Sheets that contain tellurium: mean nearest-neighbour distance, band gap and energy above the bulk

SIESTA was used with vdW-DF-C09 to calculate mean nearest-neighbour distance, band gap and energy above the bulk. The calculations cover 11 sheets that contain tellurium. The table below gives the results.

| crystal | form | mean nearest-neighbour distance (Å) | band gap (eV) | energy above the bulk (J/m²) |
|---|---|---|---|---|
| NiSb2Te4 | 2 layers | 2.8629 | 0.00 | 0.562 |
| BiSbTe3 | single layer | 3.0594 | 0.92 | 0.463 |
| NbTeS | 2 layers | 2.5857 | 0.00 | 0.538 |
| ZrTeSe | single layer | 2.7536 | 0.00 | 0.443 |
| CoTe2 | single layer | 2.5542 | 0.00 | 0.958 |
| InSbTe2Se | 2 layers | 2.9449 | 0.16 | 0.461 |
| GeBi2Te3Se | 2 layers | 3.0030 | 0.00 | 0.521 |
| GeBi2Te2Se2 | single layer | 2.9307 | 0.70 | 0.437 |
| GeBi2Te4 | 2 layers | 3.0450 | 0.64 | 0.442 |
| WMoTe2S2 | 2 layers | 2.5276 | 0.00 | 0.695 |
| ScSbTe2Se | 3 layers | 2.8895 | 0.00 | 0.764 |

The mean nearest-neighbour distance and the band gap mostly rise together. Where the mean nearest-neighbour distance is larger, the band gap is usually larger too. The tendency does not hold for every pair. For GeBi2Te3Se, the mean nearest-neighbour distance is larger than for GeBi2Te2Se2 (3.0030 Å and 2.9307 Å), but the band gap is smaller (0.00 eV and 0.70 eV). Compare InSbTe2Se with GeBi2Te2Se2. Their mean nearest-neighbour distance values, 2.9449 Å and 2.9307 Å, are nearly the same. Their band gap values, 0.16 eV and 0.70 eV, are clearly different.